### Crystals of three elements and their density, Young's modulus and transverse speed of sound

I ran Stillinger-Weber calculations in LAMMPS for 20 crystals of three elements. The table gives their density, Young's modulus and transverse speed of sound. The mean atomic mass was not calculated. It is read off from the formula of each crystal.

| crystal | density (g/cm³) | Young's modulus (GPa) | transverse speed of sound (km/s) | mean atomic mass (u) |
|---|---|---|---|---|
| Hg4TeS3 (I-42m) | 7.88 | 56 | 1.63 | 128 |
| Hg5TeS4 (I-4m2) | 7.86 | 54 | 1.60 | 126 |
| Hg6TeS5 (P31m) | 7.83 | 59 | 1.68 | 124 |
| Hg5SeS4 (Imm2) | 7.82 | 62 | 1.71 | 121 |
| CdHg2Se3 (Cmc2_1) | 7.42 | 59 | 1.74 | 125 |
| ZnHg2Te3 (Imm2) | 7.39 | 43 | 1.47 | 142 |
| HgCdSe2 (Pmn2_1) | 7.00 | 64 | 1.87 | 118 |
| Cd2Hg5S7 (R3m) | 6.88 | 75 | 2.04 | 104 |
| Zn2HgTe3 (Imm2) | 6.58 | 47 | 1.64 | 119 |
| Zn3HgTe4 (P-43m) | 6.36 | 53 | 1.76 | 113 |
| Zn4HgTe5 (I-4) | 6.22 | 50 | 1.74 | 110 |
| Cd2TeSe (P-4m2) | 5.83 | 62 | 2.04 | 108 |
| Zn4Te3Se (P-43m) | 5.58 | 68 | 2.15 | 90 |
| Zn6Te5S (P-4m2) | 5.48 | 63 | 2.08 | 89 |
| Zn5Te4S (R3m) | 5.44 | 71 | 2.22 | 87 |
| Zn4TeSe3 (Amm2) | 5.34 | 87 | 2.50 | 78 |
| Zn2TeS (P-4m2) | 4.98 | 90 | 2.61 | 73 |
| ZnCd2S3 (Imm2) | 4.65 | 87 | 2.70 | 64 |
| Zn6TeS5 (P31m) | 4.41 | 77 | 2.55 | 57 |
| Zn5SeS4 (Cm) | 4.32 | 77 | 2.57 | 53 |

The transverse speed of sound of ZnCd2S3 is the highest here, 2.70 km/s. The transverse speed of sound of ZnHg2Te3 is the lowest, 1.47 km/s. Crystals with a higher transverse speed of sound mostly have a lower mean atomic mass. It is a tendency, not a strict rule. Against this, CdHg2Se3 has a higher transverse speed of sound than Zn2HgTe3 (1.74 km/s against 1.64 km/s). Its mean atomic mass, 125 u, is higher than that of Zn2HgTe3, 119 u. The 11 crystals that contain mercury have a mean transverse speed of sound of 1.72 km/s. The others average 2.38 km/s.